The maximum zone-centre phonon frequency without LO shift, formation energy and volume per atom of crystals of four elements

In this example, UPET and PET-MAD-S 1.6 were used to calculate the maximum zone-centre phonon frequency without LO shift, formation energy and volume per atom for 9 crystals of four elements, and the results are collected in the table below.

| crystal | structure | max. phonon at Γ, no LO shift (cm⁻¹) | formation energy (eV/atom) | volume per atom (Å³) |
|---|---|---|---|---|
| Nb2V2CN3 | Cm | 698.18 | -1.053 | 10.0 |
| Ta3NbWC5 | Imm2 | 607.88 | -0.539 | 11.0 |
| Y3ScAl2N6 | Pmmm | 696.81 | -1.508 | 12.4 |
| SrLi2Ta2S7 | I4/mmm | 403.09 | -1.353 | 20.1 |
| GaSnSbS4 | I-4m2 | 240.84 | -0.326 | 22.2 |
| KLaAl2Ge2 | Pmm2 | 382.30 | -0.432 | 25.1 |
| LiLu4AlSe8 | F-43m | 327.78 | -1.827 | 25.7 |
| SrSn2PbSe6 | Imm2 | 199.15 | -0.702 | 28.3 |
| Cs2LiLaCl6 | P4/mmm | 278.62 | -2.427 | 31.5 |

A quick scan shows that the volume per atom ranges from 10.0 Å³ for Nb2V2CN3 up to 31.5 Å³ for Cs2LiLaCl6. Next, compare maximum zone-centre phonon frequency without LO shift and volume per atom. In this table, a higher maximum zone-centre phonon frequency without LO shift usually goes along with a smaller volume per atom. Not every pair follows it. Compare LiLu4AlSe8 and GaSnSbS4: the maximum zone-centre phonon frequency without LO shift of LiLu4AlSe8 is 327.78 cm⁻¹, that of GaSnSbS4 is 240.84 cm⁻¹, but for the volume per atom we find 25.7 Å³ for LiLu4AlSe8 and 22.2 Å³ for GaSnSbS4, so the volume per atom of LiLu4AlSe8 is larger. The 3 crystals that contain lithium have a mean volume per atom of 25.8 Å³. For the others, the mean is 18.2 Å³.

Keep in mind that these calculations say nothing about whether every crystal here can actually be made. Some are known only on paper.